For 9 films with (010) faces, the density of states near the Fermi level and work function were computed at the PBEsol level with CP2K. The table gives the results. All crystals entered the calculations in structures previously relaxed with PBE.

```
crystal         crystal structure                    film  DOS within 0.2 eV of the Fermi level (states/eV per atom)  work function (eV)
TaWMo2(010)                  Cmm2                   9.1 Å                                                      0.778               4.729
NbWSi2Ge2(010)               Amm2                   7.0 Å                                                      0.699               4.383
NiPtSiGe(010)              P2_1/m                   5.4 Å                                                      0.582               4.667
CoAgSi2(010)               Pmn2_1                  19.5 Å                                                      0.578               5.085
Ca2CdPd(010)                    –  8 Å, Ca at the surface                                                      0.567               2.776
AlNiCu(010)                  Imm2                   9.8 Å                                                      0.527               4.605
ZrTiN2(010)                  Pmmn                   4.5 Å                                                      0.485               2.542
PdSe2(010)                   Pa-3                  12.5 Å                                                      0.460               5.063
PdSi(010)                    Pnma                   6.9 Å                                                      0.356               4.663
```

At the top of the work function range stands CoAgSi2(010) with 5.085 eV. At the bottom stands ZrTiN2(010) with 2.542 eV. Knowing the density of states near the Fermi level of a crystal here says little about its work function.